Crystals of space group C2/m: formation energy, mean nearest-neighbour distance and effective electron mass

Calculated values of formation energy, mean nearest-neighbour distance and effective electron mass follow for 7 crystals of space group C2/m. Method: r2SCAN. Program: unnamed code.

| crystal | formation energy (eV/atom) | mean nearest-neighbour distance (Å) | electron mass (mₑ) |
|---|---|---|---|
| Ga2InAg3S6 | -0.51 | 2.390 | 0.2 |
| YIn4N5 | -0.35 | 2.302 | 0.1 |
| Zn2Sn5O7 | -1.13 | 2.090 | 0.3 |
| Cs2LiGaH4F2 | -1.22 | 2.051 | 0.6 |
| YAlN2 | -1.39 | 2.029 | 0.4 |
| LuGaO3 | -2.97 | 1.907 | 0.4 |
| Nb2O5 | -2.77 | 1.855 | 0.7 |

Nb2O5 has the largest effective electron mass in the table, at 0.7 mₑ. YIn4N5 has the smallest, at 0.1 mₑ. Sorting by mean nearest-neighbour distance roughly reverses the order by effective electron mass. A larger mean nearest-neighbour distance mostly means a smaller effective electron mass. An exception: Cs2LiGaH4F2 has a larger mean nearest-neighbour distance than LuGaO3 (2.051 Å, 1.907 Å), but a larger effective electron mass (0.6 mₑ, 0.4 mₑ).